**Elastic constant C11, Poisson's ratio and elastic constant C12 of elemental crystals: calculated values**

We calculated the elastic constant C11, Poisson's ratio and elastic constant C12 of 12 elemental crystals with rVV10, running VASP, and the values are set out in the table below.

| crystal | structure | C11 (GPa) | Poisson's ratio | C12 (GPa) |
|---|---|---|---|---|
| K | bcc | 4.63 | 0.35 | 3.9 |
| Na | bcc | 9.71 | 0.35 | 8.3 |
| Li | fcc | 17.09 | 0.32 | 13.3 |
| Si | diamond | 151.07 | 0.21 | 54.9 |
| Al | fcc | 115.38 | 0.31 | 60.9 |
| Ag | fcc | 111.93 | 0.37 | 83.6 |
| Cu | fcc | 169.96 | 0.34 | 120.3 |
| Au | fcc | 143.55 | 0.44 | 124.9 |
| Pd | fcc | 190.04 | 0.39 | 147.5 |
| Ni | fcc | 265.82 | 0.30 | 153.3 |
| Pt | fcc | 276.13 | 0.40 | 200.8 |
| Re | fcc | 529.12 | 0.28 | 260.7 |

The highest Poisson's ratio in the table was that of Au, 0.44, and the lowest was that of Si, 0.21. Across these crystals, the elastic constant C11 did not follow the Poisson's ratio in any recognisable way.